# Crystals of space group R-3m that contain copper and their calculated volume per atom and density

UPET calculations at the PET-MAD-S 1.6 level were carried out for 11 crystals of space group R-3m that contain copper, and the resulting volume per atom and density are tabulated below.

| crystal | volume per atom (Å³) | density (g/cm³) |
|---|---|---|
| Cu3Pd3Sn2 | 14.993 | 10.3 |
| TaCu | 15.220 | 13.3 |
| AlCu7 | 11.950 | 8.2 |
| Lu4Zn2CuIr | 19.475 | 11.6 |
| YCuO2 | 15.294 | 5.0 |
| InCuTe2 | 24.780 | 7.3 |
| LaCuO2 | 17.940 | 5.4 |
| CoCuSi4 | 13.483 | 4.8 |
| Al2Cu3Rh3 | 13.186 | 8.7 |
| CuAg | 14.554 | 9.8 |
| AlCu | 13.371 | 5.6 |

The volume per atom ranges from 11.950 Å³ for AlCu7 to 24.780 Å³ for InCuTe2. No clear relation between the volume per atom and the density is apparent in this table. Density is obtained as the mean atomic mass divided by the volume per atom. With the mass in u and the volume in Å³, the quotient is multiplied by 1.6605 to give g/cm³. The 3 crystals that contain aluminium have a mean volume per atom of 12.836 Å³, the others one of 16.967 Å³. The density is 13.3 g/cm³ for TaCu and 5.0 g/cm³ for YCuO2, a clear difference, even though the volume per atom is almost the same (15.220 Å³ and 15.294 Å³).